What follows are calculated minimum direct gap and effective electron mass for 6 crystals that contain phosphorus. I did the calculations in GPAW at the TASK level. All structures had been relaxed with HSE06 first, and I used them as they were.

```
crystal	structure	minimum direct gap (eV)	electron mass (mₑ)
Cu3P	ReO3 type	0.92	0.269
Ag3P	ReO3 type	2.13	0.304
Na3P	ReO3 type	1.93	0.346
InP	zinc blende	1.77	0.112
CdSiP2	I-42d	2.11	0.348
KMg4As2P	P4/mmm	2.31	0.382
```

I see a general trend: a larger effective electron mass usually comes with a larger minimum direct gap. Compare Cu3P with InP. The effective electron mass of Cu3P is 0.269 mₑ, that of InP 0.112 mₑ, but the minimum direct gap of Cu3P, 0.92 eV, is smaller than that of InP, 1.77 eV.